Computed bulk modulus, volume per atom and formation energy of crystals of three elements

For 14 crystals of three elements, I calculated the bulk modulus, volume per atom and formation energy with PBEsol in VASP 6.6.1, and the results are in the table below. Only the mean atomic mass is not a result of the calculations, since it follows from the formula.

```
crystal               bulk modulus (GPa)  volume per atom (Å³)  formation energy (eV/atom)  mean atomic mass (u)
Mg2PCl (R3m)                       32.97                 24.80                      −0.828                 28.76
Rb3KH4 (Pm-3m)                     13.01                 25.11                      −0.190                 37.44
Y2ScN3 (P-3m1)                    181.49                 13.25                      −1.911                 44.13
SiSn2O4 (spinel)                  131.62                 13.73                      −1.697                 47.07
GeSn2N4 (R3m)                     187.67                 12.15                       0.048                 52.30
Sr2AsF (P4/mmm)                    47.54                 25.47                      −2.139                 67.29
BaCa2As2 (Cmc2_1)                  39.08                 30.31                      −1.140                 73.47
Cd2SeO (P-4m2)                     69.37                 21.11                      −0.735                 79.95
HfAlCu2 (Heusler)                 146.79                 14.42                      −0.349                 83.14
Ag3SBr (R3)                        58.08                 21.13                      −0.172                 87.11
Nb2CuRu (P4/mmm)                  209.85                 15.14                      −0.011                 87.61
LuNiP (half-Heusler)              130.71                 16.19                      −0.991                 88.21
Sc3AuPt2 (P-3m1)                  138.58                 17.85                      −1.072                120.33
CaCdAu2 (Heusler)                  78.39                 20.33                      −0.538                136.61
```

BaCa2As2 has the largest volume per atom in the table, at 30.31 Å³, and GeSn2N4 the smallest, at 12.15 Å³. On the whole, the bulk modulus falls as the volume per atom rises in this table. Sr2AsF doesn't follow this. Its volume per atom is larger than that of Mg2PCl (25.47 Å³ against 24.80 Å³), yet its bulk modulus, 47.54 GPa, is higher than the 32.97 GPa of Mg2PCl.